The density and elastic constant C12 of 15 crystals of space group I4_1/amd were calculated with PET-OMat-S in UPET 0.3.1 and are listed below.

```json
[
  {"crystal": "BaLi4N2", "density (g/cm³)": 3.0, "C12 (GPa)": 12},
  {"crystal": "SrAg2S2", "density (g/cm³)": 5.0, "C12 (GPa)": 15},
  {"crystal": "Si2Sn", "density (g/cm³)": 3.9, "C12 (GPa)": 26},
  {"crystal": "LiBiTe2", "density (g/cm³)": 6.5, "C12 (GPa)": 12},
  {"crystal": "NiAg", "density (g/cm³)": 9.8, "C12 (GPa)": 147},
  {"crystal": "YScN2", "density (g/cm³)": 5.1, "C12 (GPa)": 87},
  {"crystal": "Na2NiCl4", "density (g/cm³)": 2.4, "C12 (GPa)": 37},
  {"crystal": "WB", "density (g/cm³)": 15.4, "C12 (GPa)": 229},
  {"crystal": "NiPd", "density (g/cm³)": 10.4, "C12 (GPa)": 171},
  {"crystal": "TaVC2", "density (g/cm³)": 10.3, "C12 (GPa)": 153},
  {"crystal": "TiSiS4", "density (g/cm³)": 2.9, "C12 (GPa)": 34},
  {"crystal": "ScZn2", "density (g/cm³)": 5.6, "C12 (GPa)": 41},
  {"crystal": "VPbO4", "density (g/cm³)": 6.1, "C12 (GPa)": 31},
  {"crystal": "MnB", "density (g/cm³)": 6.6, "C12 (GPa)": 200},
  {"crystal": "TiB", "density (g/cm³)": 4.6, "C12 (GPa)": 113}
]
```

In most cases, the crystal with the higher elastic constant C12 also has the higher density. This does not hold for Na2NiCl4 and LiBiTe2. The elastic constant C12 of Na2NiCl4, 37 GPa, exceeds the 12 GPa of LiBiTe2, but the density of Na2NiCl4 is lower: 2.4 g/cm³ against 6.5 g/cm³. The density is highest for WB (15.4 g/cm³) and lowest for Na2NiCl4 (2.4 g/cm³).